## Boron-doped crystals and their distance to the site's neighbours and change in volume per atom

Here we collect 20 boron-doped crystals. For each one the table gives the distance to the site's neighbours and change in volume per atom, calculated with PET-OMat-S+D3(BJ) using UPET.

```
crystal,crystal structure,defect,mean distance to neighbours (Å),change in volume (%)
LiC,Immm,"B-doped, −1.5% biaxial strain in the (100) plane, cell of 32 atoms",1.3694,0.5
Zn4Te2SeS,P3m1,"B-doped, cell of 32 atoms",2.2339,-2.2
SiC,wurtzite,"B-doped, cell of 36 atoms",1.9227,1.3
ZnSnP2,I-42d,"B-doped, cell of 40 atoms",2.0305,-3.9
Si3Ge3N8,R3,"B-doped, cell of 28 atoms",1.6200,-2.3
Si4SnC5,P3m1,"B-doped, cell of 30 atoms",1.9612,1.4
Si5SnC6,Cm,"B-doped, cell of 24 atoms",1.9849,1.8
BaGeF6,R-3m,"B-doped, +1.6% biaxial strain in the (0001) plane, cell of 32 atoms",1.9106,-0.1
ZnGeO3,R-3,"B-doped, cell of 40 atoms",1.4165,-0.4
ZnBe3O4,I-42m,"B-doped, +0.5% biaxial strain in the (001) plane, cell of 40 atoms",1.5114,-1.0
AlAgSiO4,I-4,"B-doped, cell of 35 atoms",1.4856,-3.3
SiCO4,P2_1,"B-doped, cell of 24 atoms",1.4805,3.5
CsCSN,Pnma,"B-doped, cell of 32 atoms",1.2997,0.1
Si3C5,P-43m,"B-doped, cell of 32 atoms",1.7113,-2.5
GeC,P6_3mc,"B-doped, −2% biaxial strain in the (0001) plane, cell of 32 atoms",1.7451,-1.2
Li2SiO3,Cmc2_1,"B-doped, cell of 36 atoms",1.4918,-2.3
C,diamond,"B-doped, cell of 54 atoms",1.5800,0.6
Si3N4,P31c,"B-doped, cell of 28 atoms",1.6011,-2.6
SiGe5N8,Pm,"B-doped, cell of 28 atoms",1.6077,-4.0
MgCu2SiS4,Pmn2_1,"B-doped, cell of 32 atoms",1.9352,-2.3
```

The largest change in volume per atom in the table belongs to B-doped SiCO4 (3.5 %). The smallest change in volume per atom belongs to B-doped SiGe5N8 (-4.0 %). Knowing the change in volume per atom of one of these crystals tells you little about its distance to the site's neighbours. The 9 crystals that contain carbon have a mean change in volume per atom of 0.6 %. For the others the mean is -2.2 %.